**Crystals of space group I4mm: density, volume per atom and formation energy**

Each of the 8 crystals of space group I4mm in the table was calculated with PBE using VASP, and the columns give their density, volume per atom and formation energy.

```
crystal     density (g/cm³)  volume per atom (Å³)  formation energy (eV/atom)
AlIn4As4P               5.9                  22.8                      −0.056
Ca3NbBiO7               4.3                  17.3                      −2.321
Ga4Bi3Sb                7.9                  27.1                       0.040
MnCoPd                  9.0                  13.5                       0.054
BaGaNi2Si               5.8                  20.3                      −0.433
Ca3BiPO7                4.4                  14.7                      −2.093
Ca3Zn3B2N6              3.8                  13.0                      −0.507
TiCuPbO4                7.0                  13.0                      −1.510
```

There is a general tendency in the table for the density to be higher when the formation energy is higher. BaGaNi2Si and TiCuPbO4 show that the rule can fail. The formation energy is higher for BaGaNi2Si (−0.433 eV/atom) than for TiCuPbO4 (−1.510 eV/atom), whereas the density is lower for BaGaNi2Si (5.8 g/cm³) than for TiCuPbO4 (7.0 g/cm³).

As is usual for PBE, the volumes here are likely to be slightly too large, and the densities slightly too low.